Calculated mean nearest-neighbour distance and formation energy of crystals of space group I4/mmm

The table lists the mean nearest-neighbour distance and formation energy of 14 crystals of space group I4/mmm. All values were calculated with SevenNet-0 in SevenNet.

```
crystal    mean nearest-neighbour distance (Å)  formation energy (eV/atom)
W2Mo3                                   2.7529                      −0.017
MnBe12                                  2.1304                      −0.084
Ge2SnTe3                                3.0052                      −0.164
LaC2                                    1.7447                      −0.257
SrAg2Si2                                2.6659                      −0.315
Na2PtH4                                 1.9091                      −0.405
CoNi2Si6                                2.3280                      −0.420
TiAu2                                   2.8072                      −0.457
MoSi2                                   2.5957                      −0.565
Hf2Mo3N5                                2.1283                      −0.848
BaFe2P2                                 2.4347                      −0.890
Ti2Ta2P3N                               2.3070                      −0.993
Hf4N3                                   2.2452                      −1.555
Hf2TiN2O                                2.1843                      −1.984
```

In this table, the formation energy does not follow the mean nearest-neighbour distance in any clear way. The highest formation energy in the table belongs to W2Mo3, with −0.017 eV/atom. The lowest belongs to Hf2TiN2O, with −1.984 eV/atom.